## Distance to the site's neighbours and change in volume per atom of beryllium-doped crystals from calculation

We calculated the distance to the site's neighbours and change in volume per atom of 12 beryllium-doped crystals with PBEsol in the unnamed code. The results are collected in the table.

```
crystal       crystal structure                      defect  mean distance to neighbours (Å)  change in volume (%)
GaBO3                      R-3c  Be-doped, cell of 40 atoms                           1.5227                  0.74
Al5Ga2Sb2As5                R3m  Be-doped, cell of 42 atoms                           2.3504                 -1.55
Ga3In2As5                 I-4m2  Be-doped, cell of 30 atoms                           2.2841                 -2.03
Bi2SeO2                  I4/mmm  Be-doped, cell of 25 atoms                           1.7464                 -1.98
FeNi3                Cu3Au type  Be-doped, cell of 32 atoms                           2.4418                 -0.54
LiZrAlPd                  F-43m  Be-doped, cell of 32 atoms                           2.6737                 -0.31
Ga3In2AsN4                   P1  Be-doped, cell of 30 atoms                           1.7744                 -2.18
Ge                      diamond  Be-doped, cell of 32 atoms                           2.2421                 -1.82
Ga2O3                      C2/m  Be-doped, cell of 40 atoms                           1.6866                 -1.72
B                          R-3m  Be-doped, cell of 48 atoms                           1.8402                  0.76
Al                       I4/mmm  Be-doped, cell of 36 atoms                           2.7745                 -1.25
AlGa3SbAsP2                Aem2  Be-doped, cell of 32 atoms                           2.2398                 -2.15
```

No clear link between the distance to the site's neighbours and the change in volume per atom is apparent in these data. In this set, Be-doped Ga3In2AsN4 has the smallest change in volume per atom, -2.18 %, and Be-doped B the largest, 0.76 %.